For 7 crystals of space group R3m that contain arsenic, I calculated the band gaps with HSE06 in the unnamed code, and the results are in the table below. All structures had been relaxed beforehand with r2SCAN. Unlike the other columns, the mean atomic mass is simply worked out from the formula.

| crystal | band gap (eV) | mean atomic mass (u) |
|---|---|---|
| In5Sb4As | 0.00 | 113.61 |
| In4SbAs2P | 0.00 | 95.23 |
| GaIn6As7 | 0.32 | 91.65 |
| AlIn4As5 | 0.71 | 86.09 |
| Al7Sb6As | 1.07 | 71.03 |
| Al5SbAs3P | 1.03 | 51.24 |
| AlB4As2P3 | 0.80 | 31.30 |

On the whole, the band gap falls as the mean atomic mass rises in this table. Against this, Al7Sb6As has a higher mean atomic mass than AlB4As2P3 (71.03 u against 31.30 u), while its band gap is larger: 1.07 eV against 0.80 eV. A mean band gap of 0.90 eV holds for the 4 crystals that contain aluminium, compared with 0.11 eV for the others.